The table below lists the maximum atomic spin moment and gap between filled and empty levels of 7 point defects in crystals that contain oxygen. All values were calculated with r2SCAN+D3(BJ)-ATM in the unnamed plane-wave code. The structures used here come from an earlier relaxation with PBEsol.

```
crystal       crystal structure                                                                defect  max. spin moment of an atom (μB)  gap between filled and empty levels (eV)
TiSi2O6                      C2                                            Ga-doped, cell of 36 atoms                              0.14                                       0.0
Li4Cd2SiGeO8                 Pm                            Li vacancy (site 1 of 2), cell of 31 atoms                              0.19                                       0.0
ScInSi2O7                    C2                                            Ga-doped, cell of 33 atoms                              0.33                                       0.6
ZrHfSi2O8                    Cm                                            Nb-doped, cell of 36 atoms                              0.36                                       1.0
La2LuYO6                     Pm                            La vacancy (site 1 of 2), cell of 29 atoms                              0.50                                       0.1
MgZn3O4                      Cm  N-doped, −2.4% biaxial strain in the (11-20) plane, cell of 32 atoms                              0.54                                       0.7
Gd2O3                     P-3m1                                            La-doped, cell of 30 atoms                              6.84                                       4.1
```

In most cases, a larger maximum atomic spin moment goes together with a larger gap between filled and empty levels. One exception: the La vacancy in La2LuYO6 has a larger maximum atomic spin moment than Ga-doped ScInSi2O7 (0.50 μB against 0.33 μB), while the gap between filled and empty levels of the La vacancy in La2LuYO6 is smaller (0.1 eV against 0.6 eV). Of the crystals in the table, 4 contain silicon. Their mean gap between filled and empty levels is 0.4 eV, while the remaining crystals average 1.6 eV.